**Band gaps of crystals of space group P3m1 that contain oxygen**

This table lists the band gaps of 15 crystals of space group P3m1 that contain oxygen, calculated with LAK in VASP 6.6.1. Prior to these calculations, all structures had been relaxed using PBE. The mean atomic mass is not a calculated result. It follows directly from the chemical formula.

\begin{tabular}{lrr}
\hline
crystal & band gap (eV) & mean atomic mass (u) \\
\hline
MgZn2O3 & 1.812 & 34 \\
Mg4HfGeO8 & 4.143 & 34 \\
WTeSO9 & 0.000 & 41 \\
AlInCu2O4 & 0.000 & 42 \\
LaAlO3 & 2.824 & 43 \\
LaY2ScO6 & 4.066 & 46 \\
WMoTeO9 & 1.655 & 46 \\
Ba2Ti3PbO9 & 3.111 & 51 \\
ZnCdO2 & 0.561 & 52 \\
InCuO2 & 0.000 & 53 \\
LaYO3 & 4.567 & 55 \\
La3YO6 & 4.420 & 60 \\
LaAgSO & 0.328 & 74 \\
YCuTeO & 0.000 & 74 \\
YAuTeO & 0.000 & 107 \\
\hline
\end{tabular}

These data do not suggest a clear dependence of the band gap on the mean atomic mass. The mean band gap is 0.000 eV for the 3 crystals that contain copper and 2.291 eV for the rest of the table.